**Results for crystals that contain aluminium: mean nearest-neighbour distance and density**

The table lists mean nearest-neighbour distance and density for 8 crystals that contain aluminium, calculated with AM05 in VASP 6.6.1. The mean atomic mass is not a calculated result. It follows from the formula.

```
crystal    structure  mean atomic mass (u)  mean nearest-neighbour distance (Å)  density (g/cm³)
AlCo2Mo         Cmmm                  60.2                                 2.53             8.27
Al2RhRu       P4/mmm                  64.5                                 2.56             8.17
Al2CoRu       P4/mmm                  53.5                                 2.50             7.24
Cr4AlGa       P4/nmm                  50.8                                 2.43             6.97
HfAl3         I4/mmm                  64.9                                 2.81             6.44
Al3GaFe2          C2                  43.7                                 2.48             5.80
GaAlN2          P3m1                  31.2                                 1.91             4.75
Al3Co     Cu3Au type                  35.0                                 2.66             4.36
```

Where the mean atomic mass is higher, the density is higher in most cases. The comparison between HfAl3 and AlCo2Mo breaks the pattern. The mean atomic mass is 64.9 u for HfAl3 and 60.2 u for AlCo2Mo, but the density of HfAl3, 6.44 g/cm³, is lower than the 8.27 g/cm³ found for AlCo2Mo. Although the atoms of HfAl3 are heavier than those of AlCo2Mo, each takes up 16.733 Å³ against 12.090 Å³. Since density is mean atomic mass divided by volume per atom, that is the full reason HfAl3 is less dense. AlCo2Mo has the highest density (8.27 g/cm³), Al3Co the lowest (4.36 g/cm³). A similar mean atomic mass does not ensure a similar density: Al2RhRu and HfAl3 have 64.5 u and 64.9 u, yet 8.17 g/cm³ and 6.44 g/cm³.